Here are 10 films with (11-20) faces that contain platinum, each with its surface energy and mean nearest-neighbour distance. The numbers come from calculations with r2SCAN, run in VASP.

```
crystal          crystal structure   film  surface energy (J/m²)  mean nearest-neighbour distance (Å)
BaPt(11-20)              NiAs type  5.0 Å                   0.55                               2.8985
AuPt(11-20)                WC type  7.0 Å                   1.46                               2.6637
PtRu(11-20)                WC type  6.9 Å                   2.46                               2.5835
Al3CuPt(11-20)                P3m1  6.3 Å                   1.36                               2.4827
Al3NiPt(11-20)                P3m1  4.1 Å                   1.71                               2.4638
Ni2PtSi4(11-20)               R-3m  9.2 Å                   1.64                               2.2844
Rb2PtC2(11-20)               P-3m1  8.2 Å                   0.40                               2.0891
K2PtC2(11-20)                P-3m1  5.1 Å                   0.34                               2.0070
Na2PtC2(11-20)               P-3m1  9.1 Å                   0.50                               1.8998
CoPtO2(11-20)                 R-3m  4.2 Å                   1.76                               1.8827
```

Of all the crystals here, BaPt(11-20) has the largest mean nearest-neighbour distance, at 2.8985 Å. CoPtO2(11-20) has the smallest, at 1.8827 Å. For this set of crystals, the surface energy does not track the mean nearest-neighbour distance. By mean nearest-neighbour distance, Na2PtC2(11-20) and CoPtO2(11-20) are close to twins, at 1.8998 Å and 1.8827 Å. By surface energy, they are clearly apart, at 0.50 J/m² and 1.76 J/m².